For 8 crystals of four elements, the table gives the volume per atom and maximum atomic spin moment as obtained from PBE calculations carried out with VASP. Unlike the other columns, the mean atomic mass needs no calculation. It is fixed by the formula alone.

```
crystal	structure	mean atomic mass (u)	volume per atom (Å³)	max. spin moment of an atom (μB)
ZnAl2FeNi2	Pm	48.76	12.0	0.78
Mn4Co4Si3Ge	Pm	51.03	12.2	3.01
Mn10Ga3InFe2	Pm	61.57	12.6	2.75
ScTiFeCo3	P6_3/mmc	54.24	13.1	2.07
Lu2Cr3Cu9As7	Pm	76.30	15.5	3.29
Cr4AlAuS8	F-43m	49.17	18.3	2.91
KBaFe4As4	Cmmm	69.95	20.4	1.75
BaSrCoPb3	Fddd	150.91	34.1	1.42
```

For these crystals, the mean atomic mass and the maximum atomic spin moment appear to be unrelated. The maximum atomic spin moment ranges from 0.78 μB for ZnAl2FeNi2 to 3.29 μB for Lu2Cr3Cu9As7.